### A survey of density, mean nearest-neighbour distance and formation energy in crystals of space group I4/m

The table summarizes PBEsol results from the unnamed code for the density, mean nearest-neighbour distance and formation energy of 10 crystals of space group I4/m. Only the mean atomic mass is not computed here. It is fixed by the formula of each crystal.

```
crystal    density (g/cm³)  mean nearest-neighbour distance (Å)  mean atomic mass (u)  formation energy (eV/atom)
Ta5Sb4               12.54                               2.7935                154.64                       -0.21
Ta8Ni3Pt             15.98                               2.5314                151.56                       -0.29
Nb5Se4                7.84                               2.6168                 86.71                       -0.77
HfTiPb2O6             9.50                               2.1091                 73.68                       -2.46
ScTaPb2O6             9.28                               2.1266                 73.63                       -2.43
Ba4SrO5               5.98                               2.6399                 71.69                       -2.63
Ba4CaO5               5.78                               2.5429                 66.94                       -2.64
Ba4MgO5               5.93                               2.4082                 65.36                       -2.46
Ca2ZnWO6              6.08                               2.0204                 42.54                       -2.50
ZrTi4N5               5.94                               2.0830                 35.27                       -1.88
```

The formation energy spans from -2.64 eV/atom for Ba4CaO5 up to -0.21 eV/atom for Ta5Sb4. Broadly, crystals with a higher formation energy also tend to have a higher density.

Not every crystal follows this pattern. Compare ZrTi4N5 and HfTiPb2O6, whose formation energy values are -1.88 eV/atom and -2.46 eV/atom, respectively. Although the formation energy of ZrTi4N5 is higher, its density (5.94 g/cm³) is lower than that of HfTiPb2O6 (9.50 g/cm³). The tendency fails for Ba4MgO5 and Ba4SrO5 too. Here Ba4MgO5 is the one with the higher formation energy, -2.46 eV/atom as opposed to -2.63 eV/atom, while its density is lower than that of Ba4SrO5 (5.93 g/cm³ and 5.98 g/cm³). When a single element is replaced by the next heavier member of its group, the formation energy does not change in one direction (Ba4MgO5 -2.46 eV/atom, Ba4CaO5 -2.64 eV/atom, Ba4SrO5 -2.63 eV/atom). On average, the formation energy comes to -2.52 eV/atom for the 6 crystals that contain oxygen and to -0.79 eV/atom for the others.